### The density of states near the Fermi level, volume per atom and formation energy of crystals of three elements from calculation

The table lists the density of states near the Fermi level, volume per atom and formation energy of 6 crystals of three elements. I calculated all values with SOGGA in VASP 6.6.1.

```
crystal	structure	DOS within 0.2 eV of the Fermi level (states/eV per atom)	volume per atom (Å³)	formation energy (eV/atom)
NbCo6Mo	P4/mmm	1.0	11.367	-0.08
Ti4CN2	I-4m2	0.6	10.721	-1.45
Zr4CN2	I-4m2	0.6	13.796	-1.41
Hf4CN2	I-4m2	0.6	13.180	-1.44
ZnCuTe2	P3m1	0.5	25.603	-0.12
CaCuBi	P6_3mc	0.1	22.687	-0.48
```

In this set, NbCo6Mo has the highest density of states near the Fermi level and CaCuBi the lowest density of states near the Fermi level, with values of 1.0 states/eV per atom and 0.1 states/eV per atom. Crystals with a higher density of states near the Fermi level mostly have a smaller volume per atom. Against this trend, NbCo6Mo has a volume per atom of 11.367 Å³, which is larger than the 10.721 Å³ of Ti4CN2, although its density of states near the Fermi level of 1.0 states/eV per atom is higher than the 0.6 states/eV per atom of Ti4CN2.